The table lists the density and mean nearest-neighbour distance of 12 crystals of space group P4/m, calculated with PBEsol in VASP 6.6.1.

| crystal | density (g/cm³) | mean nearest-neighbour distance (Å) |
|---|---|---|
| HfTi5Ga4 | 7.09 | 2.5907 |
| Al5Ni4Cu | 6.02 | 2.4806 |
| LaScB4C4 | 4.45 | 1.7540 |
| Sc8AlInN10 | 4.80 | 2.1749 |
| MnFeMo4B4 | 8.69 | 2.1203 |
| CaTiB4C4 | 3.28 | 1.7138 |
| CaHfB4C4 | 5.54 | 1.7244 |
| CaZrB4C4 | 3.92 | 1.7304 |
| Cs2ZnSnI6 | 4.93 | 3.0817 |
| SrTiB4C4 | 3.88 | 1.7384 |
| SrZrB4C4 | 4.49 | 1.7509 |
| Li2WGeO6 | 6.01 | 1.9778 |

MnFeMo4B4 and CaTiB4C4 mark the two ends of the range in density, with 8.69 g/cm³ and 3.28 g/cm³. Density and mean nearest-neighbour distance mostly change together, with higher densities going along with larger mean nearest-neighbour distances. MnFeMo4B4 and Cs2ZnSnI6 go against this. MnFeMo4B4 has the higher density (8.69 g/cm³ against 4.93 g/cm³), yet its mean nearest-neighbour distance, 2.1203 Å, is smaller than that of Cs2ZnSnI6, 3.0817 Å. Down the group, the density increases steadily: CaTiB4C4 3.28 g/cm³, CaZrB4C4 3.92 g/cm³, CaHfB4C4 5.54 g/cm³. Averaged over the 6 crystals that contain carbon, the density is 4.26 g/cm³. For the remaining crystals it is 6.26 g/cm³.